Films with (100) faces compared by density of states near the Fermi level and work function

What follows is a table of 12 films with (100) faces. For each, the density of states near the Fermi level and work function come from calculations with PBE, carried out in SIESTA. The crystal structures used here had been relaxed beforehand with a different method, LDA.

\begin{tabular}{lrrrr}
\hline
crystal & crystal structure & film & DOS within 0.2 eV of the Fermi level (states/eV per atom) & work function (eV) \\
\hline
NiRu(100) & C2/m & 12.5 Å & 1.31 & 4.8 \\
PdPtSi2(100) & Pmn2\_1 & 5.3 Å & 0.43 & 4.6 \\
YIr2Si2(100) & I4/mmm & 10.0 Å & 0.51 & 4.2 \\
Ta2NbAl9(100) & C2/m & 13.6 Å & 0.40 & 4.1 \\
Zn3Al8In4Pt3(100) & – & 9 Å, In at the surface & 0.48 & 4.0 \\
Zn3Al8Ga4Pt3(100) & – & 9 Å, Ga at the surface & 0.35 & 3.9 \\
TiGe2(100) & Fddd & 6.2 Å & 0.84 & 3.8 \\
ZrTiSi3Ge(100) & C2 & 8.6 Å & 0.44 & 3.8 \\
TaRe(100) & Cmmm & 6.3 Å & 0.81 & 3.5 \\
LaGa3Pd(100) & I-4m2 & 8.5 Å & 0.39 & 3.4 \\
Nb2W3Mo2(100) & C2/m & 14.8 Å & 0.69 & 3.4 \\
Nb2W2Mo(100) & C2/m & 19.4 Å & 0.58 & 3.1 \\
\hline
\end{tabular}

Among these crystals, no consistent link between the density of states near the Fermi level and the work function stands out. The 3 crystals that contain aluminium have a mean density of states near the Fermi level of 0.41 states/eV per atom, while the rest average 0.67 states/eV per atom. Of all the crystals in the table, NiRu(100) has the highest density of states near the Fermi level, at 1.31 states/eV per atom, and Zn3Al8Ga4Pt3(100) has the lowest, at 0.35 states/eV per atom.